Unnamed-code calculations with r2SCAN+rVV10 gave the distance to the site's neighbours and substitution energy of the 8 tin-doped crystals in the table.

| crystal | crystal structure | defect | mean distance to neighbours (Å) | substitution energy (eV) |
|---|---|---|---|---|
| LaAsO4 | I4_1/a | Sn-doped, cell of 24 atoms | 1.952 | 2.3 |
| InCuO2 | R-3m | Sn-doped, cell of 28 atoms | 2.103 | 1.0 |
| ScAlN2 | P-3m1 | Sn-doped, cell of 48 atoms | 2.186 | 5.5 |
| FeSi | CsCl type | Sn-doped, cell of 32 atoms | 2.459 | 3.3 |
| AlFeCo2 | Heusler | Sn-doped, cell of 32 atoms | 2.518 | 1.3 |
| CoSi2 | fluorite | Sn-doped, cell of 24 atoms | 2.625 | 4.1 |
| InAg3 | Cu3Au type | Sn-doped, cell of 32 atoms | 2.954 | 0.3 |
| ZnTe | zinc blende | Sn-doped, cell of 32 atoms | 3.012 | 2.0 |

The table shows no clear relation between substitution energy and distance to the site's neighbours. The distance to the site's neighbours is largest for Sn-doped ZnTe (3.012 Å) and smallest for Sn-doped LaAsO4 (1.952 Å).